The table below lists the lattice parameter a and Young's modulus of 11 crystals of the Cu3Au type. All values were calculated with optB88-vdW in SIESTA.

| crystal | a (Å) | Young's modulus (GPa) |
|---|---|---|
| Al3Rh | 3.9003 | 105 |
| TiPt3 | 3.9526 | 278 |
| TiPd3 | 3.9215 | 225 |
| CoPt3 | 3.8919 | 218 |
| AlCo3 | 3.5752 | 115 |
| MnPt3 | 3.9359 | 216 |
| MnNi3 | 3.5408 | 240 |
| Pt3Sn | 4.0807 | 160 |
| Al3Co | 3.8069 | 144 |
| Pt3Pb | 4.1502 | 126 |
| TiZn3 | 3.9003 | 128 |

The two ends of the Young's modulus column are TiPt3, whose value of 278 GPa is the highest, and Al3Rh, whose value of 105 GPa is the lowest. Knowing the Young's modulus of a crystal in this set says little about its lattice parameter a. The 3 crystals that contain aluminium have a mean Young's modulus of 121 GPa, against 199 GPa for the rest.